**Computed density of states near the Fermi level, maximum shift of a host atom, defect formation energy and outward shift of the neighbours of zirconium vacancies**

In CP2K 2026.2, we ran LDA calculations on 6 zirconium vacancies. The table holds the resulting density of states near the Fermi level, maximum shift of a host atom, defect formation energy and outward shift of the neighbours.

| crystal | crystal structure | defect | DOS within 0.4 eV of the Fermi level (states/eV per atom) | max. shift of a host atom (Å) | defect formation energy (eV) | mean outward shift of neighbours (Å) |
|---|---|---|---|---|---|---|
| ZrTe2 | CdI2 type | Zr vacancy, cell of 26 atoms | 0.37 | 0.96 | 1.746 | −0.09 |
| Zr4Co7Ge6 | Im-3m | Zr vacancy, cell of 33 atoms | 0.56 | 0.16 | 3.730 | −0.07 |
| ZrGeSb | P4/nmm | Zr vacancy, cell of 23 atoms | 0.45 | 0.19 | 4.183 | −0.04 |
| Zr4Co7Si6 | Im-3m | Zr vacancy, cell of 33 atoms | 0.49 | 0.16 | 4.204 | −0.08 |
| ZrTiSe4 | P2/m | Zr vacancy, cell of 23 atoms | 0.34 | 0.43 | 6.268 | −0.08 |
| ZrMoS4 | Pmma | Zr vacancy, cell of 23 atoms | 0.59 | 0.72 | 6.881 | −0.14 |

Crystals with a larger outward shift of the neighbours tend to have a smaller maximum shift of a host atom. Not every pair fits. Take the Zr vacancy in ZrGeSb (outward shift of the neighbours −0.04 Å, maximum shift of a host atom 0.19 Å) and the Zr vacancy in Zr4Co7Si6 (outward shift of the neighbours −0.08 Å, maximum shift of a host atom 0.16 Å): the Zr vacancy in ZrGeSb has the larger outward shift of the neighbours, yet its maximum shift of a host atom is larger. The defects are neutral, and their energies are given for atoms exchanged with the pure elements.